# Results for crystals of space group P3m1 that contain carbon: density of states near the Fermi level and formation energy

The table lists the density of states near the Fermi level and formation energy of 7 crystals of space group P3m1 that contain carbon, calculated with PBEsol in GPAW. Mean atomic masses are taken from the chemical formula, not calculated.

```
crystal,DOS within 0.2 eV of the Fermi level (states/eV per atom),mean atomic mass (u),formation energy (eV/atom)
TiNbWC3,0.37,60,-0.52
ZrVWC3,0.47,60,-0.42
NbSi4C5,0.32,27,-0.07
Si4PbC5,0.04,38,0.25
Si4SnC,0.26,41,0.46
VSnPbC,0.78,97,0.77
SiGe3C2,0.25,45,1.27
```

VSnPbC has the highest density of states near the Fermi level in the table (0.78 states/eV per atom), and Si4PbC5 has the lowest density of states near the Fermi level (0.04 states/eV per atom). A higher mean atomic mass mostly goes with a higher density of states near the Fermi level. Compare SiGe3C2 and NbSi4C5: mean atomic mass 45 u and 27 u, density of states near the Fermi level 0.25 states/eV per atom and 0.32 states/eV per atom. Despite the higher mean atomic mass, SiGe3C2 has the lower density of states near the Fermi level.